**Table of lattice parameter a and density for crystals of space group Amm2 that contain carbon**

For 6 crystals of space group Amm2 that contain carbon, SCAN calculations in VASP yield the lattice parameter a and density shown in the table. The formula alone sets the mean atomic mass, so this column is not a calculated result.

| crystal | a (Å) | density (g/cm³) | mean atomic mass (u) |
|---|---|---|---|
| Si4GeC3 | 3.1902 | 3.650 | 27.63 |
| Ti3VCN3 | 2.9798 | 5.491 | 31.07 |
| Ni2BC | 2.7447 | 7.346 | 35.05 |
| Si3Ge2SnC2 | 3.7866 | 4.718 | 46.53 |
| GeSn4C3 | 3.7370 | 6.347 | 72.94 |
| GePb4C3 | 3.8890 | 8.771 | 117.18 |

Crystals with a higher mean atomic mass mostly have a larger lattice parameter a as well. Ni2BC and Si4GeC3 go the other way. Ni2BC has the higher mean atomic mass, 35.05 u against 27.63 u, and still its lattice parameter a is smaller, 2.7447 Å against 3.1902 Å.